## Table of density, band gap and lattice parameter a for crystals of space group P-62m

This table holds calculated values of the density, band gap and lattice parameter a for 8 crystals of space group P-62m. The calculations were done in VASP 6.6.1 at the rev-vdW-DF2 level. The mean atomic mass is not a calculated result. It follows directly from the chemical formula.

| crystal | mean atomic mass (u) | density (g/cm³) | band gap (eV) | a (Å) |
|---|---|---|---|---|
| ScB5N6 | 15.25 | 2.7 | 2.349 | 4.63 |
| AlBP2 | 24.93 | 2.3 | 0.000 | 6.22 |
| ScBN2 | 20.95 | 3.3 | 0.000 | 5.26 |
| Nb2WMo3Se6S6 | 73.54 | 6.2 | 0.000 | 5.70 |
| Ga5BN6 | 36.96 | 4.8 | 1.725 | 5.38 |
| NbW2Mo3Se6S6 | 78.59 | 6.8 | 0.000 | 5.65 |
| InBN2 | 38.41 | 5.1 | 1.055 | 5.27 |
| BSbN2 | 40.15 | 5.5 | 0.000 | 5.44 |

The lattice parameter a ranges from 4.63 Å for ScB5N6 up to 6.22 Å for AlBP2. There is a general tendency for the lattice parameter a to be smaller in crystals whose band gap is larger. An exception appears with Ga5BN6 and ScBN2. The lattice parameter a of Ga5BN6 is larger (5.38 Å, against 5.26 Å for ScBN2), even though Ga5BN6 has the larger band gap (1.725 eV, against 0.000 eV). For the 5 crystals that contain nitrogen, the mean lattice parameter a comes to 5.20 Å. The remaining crystals average 5.86 Å.